## Computed maximum atomic spin moment and band gap across single layers that contain tellurium

Listed here are 7 single layers that contain tellurium with their maximum atomic spin moment and band gap, each obtained from an r2SCAN calculation in VASP 6.6.1. All structures come from an earlier relaxation with PBE.

```
crystal      max. spin moment of an atom (μB)  band gap (eV)
La2MnTe2Se2                              4.45           1.55
MnBi2Te2Se2                              4.36           1.07
MnSb2Te2Se2                              4.32           0.77
VRhGeSnTe6                               1.95           0.17
Zr2HfMoTe8                               2.11           0.00
VPt2Te6                                  1.87           0.00
FeTe                                     2.64           0.00
```

The largest maximum atomic spin moment in the table belongs to La2MnTe2Se2, at 4.45 μB, and the smallest to VPt2Te6, at 1.87 μB. In general, the band gap is larger where the maximum atomic spin moment is larger, with some exceptions. For FeTe and VRhGeSnTe6, things go the other way: FeTe leads in maximum atomic spin moment with 2.64 μB against 1.95 μB, but its band gap is smaller, at 0.00 eV compared with 0.17 eV. Averaged over the 3 crystals that contain selenium, the maximum atomic spin moment is 4.38 μB, compared with 2.14 μB for all others.